## Effective hole mass, minimum optical phonon frequency, shear modulus and Poisson's ratio of crystals that contain mercury

The table below lists the effective hole mass, minimum optical phonon frequency, shear modulus and Poisson's ratio of 10 crystals that contain mercury, calculated with PBEsol in VASP.

```
crystal    structure  hole mass (mₑ)  min. optical phonon at Γ (cm⁻¹)  shear modulus (GPa)  Poisson's ratio
MgHgSe2        P-4m2            0.18                             35.8                14.44           0.3659
Mg2HgTe2S       P3m1            0.19                             22.3                13.29           0.3558
Zn2HgS3         P3m1            0.30                             31.4                25.71           0.3369
Mg3HgSe4       P-43m            0.35                             38.5                14.66           0.3627
BeHgS2          P3m1            0.35                             58.1                29.37           0.3158
MgZn2HgS4       P3m1            0.41                             26.1                21.90           0.3518
ZrHgS3          R-3c            0.43                             22.7                26.73           0.3618
Li2HgI4        P-42m            0.59                             31.9                 5.19           0.3166
HgTe          P3_221            0.62                             20.6                14.94           0.2958
K4HgAs2         R-3m            1.89                             36.6                 8.03           0.2870
```

In general, the effective hole mass is smaller where the Poisson's ratio is higher. A counterexample is provided by ZrHgS3 and Zn2HgS3. The former has the higher Poisson's ratio, 0.3618 as opposed to 0.3369, but the larger effective hole mass, 0.43 mₑ as opposed to 0.30 mₑ. The effective hole mass ranges from 0.18 mₑ for MgHgSe2 to 1.89 mₑ for K4HgAs2.